**Crystals of space group R-3 that contain oxygen: mean nearest-neighbour distance and density**

Calculations with UPET at the PET-OMat-S level furnish the mean nearest-neighbour distance and density of the 14 crystals of space group R-3 that contain oxygen collected in the following table. The mean atomic mass is not a result of the calculations but follows directly from the chemical formula.

```
crystal,mean nearest-neighbour distance (Å),density (g/cm³),mean atomic mass (u)
InCuC2O6,1.49,4.524,29.8
ScInB2O6,1.54,4.350,27.7
Li2TaAsO6,1.90,6.143,36.6
Ge3SnO8,1.93,6.665,38.7
Li8SnO6,1.94,3.321,18.0
MnGeO3,1.95,5.330,35.1
Gd2MnAlO6,2.00,7.316,49.2
CaMnO3,2.01,3.954,28.6
Li16Nb2N8O,2.01,2.683,15.7
La2VMnO6,2.07,6.232,48.0
Zr3SnO8,2.11,6.091,43.4
LaTiO3,2.12,5.644,47.0
Ba2LaIrO6,2.20,7.214,70.2
AgBiO3,2.21,7.854,73.0
```

Of the crystals in the table, AgBiO3 has the highest density, at 7.854 g/cm³, and Li16Nb2N8O the lowest, at 2.683 g/cm³. Taken as a whole, the table shows the density increasing with the mean atomic mass, albeit not in every case.

Compare LaTiO3 with Li2TaAsO6. With 47.0 u against 36.6 u, LaTiO3 has a higher mean atomic mass, yet its density of 5.644 g/cm³ is lower than the 6.143 g/cm³ of Li2TaAsO6. With a volume per atom of 13.81 Å³, against 9.89 Å³ for Li2TaAsO6, LaTiO3 is the less dense crystal, and this difference accounts for the result despite the heavier atoms of LaTiO3. A mean density of 4.049 g/cm³ is found for the 3 crystals that contain lithium, and one of 5.925 g/cm³ for the remaining crystals.